Effective electron mass and mean nearest-neighbour distance of crystals that contain aluminium

This page collects calculated effective electron mass and mean nearest-neighbour distance for 12 crystals that contain aluminium. The calculations used r2SCAN-L in VASP 6.6.1. The mean atomic mass follows directly from each formula.

| crystal | structure | electron mass (mₑ) | mean nearest-neighbour distance (Å) | mean atomic mass (u) |
|---|---|---|---|---|
| LiAlC2O6 | R-3 | 1.20 | 1.441 | 15.4 |
| KAlC2O6 | R-3 | 1.37 | 1.494 | 18.6 |
| RbAlC2O6 | R-3 | 1.50 | 1.508 | 23.2 |
| AlGaB2N4 | R3m | 0.43 | 1.665 | 21.8 |
| AlGaInN3 | I4mm | 0.51 | 2.001 | 42.3 |
| AlAu2BSe4 | I-4 | 0.09 | 2.266 | 93.5 |
| AlAg2BSe4 | I-4 | 0.16 | 2.273 | 71.2 |
| Mg2AlCuS4 | I-42m | 0.26 | 2.310 | 33.4 |
| Zn2AlAgS4 | I-42m | 0.22 | 2.312 | 49.2 |
| Na2AlBSe4 | I-4 | 0.25 | 2.326 | 50.0 |
| ZnAlCdAgS4 | I-4 | 0.21 | 2.340 | 55.1 |
| AlCd2AgS4 | I-42m | 0.20 | 2.368 | 61.0 |

RbAlC2O6 has the largest effective electron mass here (1.50 mₑ). AlAu2BSe4 has the smallest (0.09 mₑ). In this table, the mean atomic mass tends to drop as the effective electron mass rises. An example against the trend: RbAlC2O6 has an effective electron mass of 1.50 mₑ, LiAlC2O6 one of 1.20 mₑ. The mean atomic mass of RbAlC2O6 is 23.2 u, which is higher than 15.4 u for LiAlC2O6. Averaged over the 3 crystals that contain carbon, the effective electron mass is 1.36 mₑ. For the rest it is 0.26 mₑ.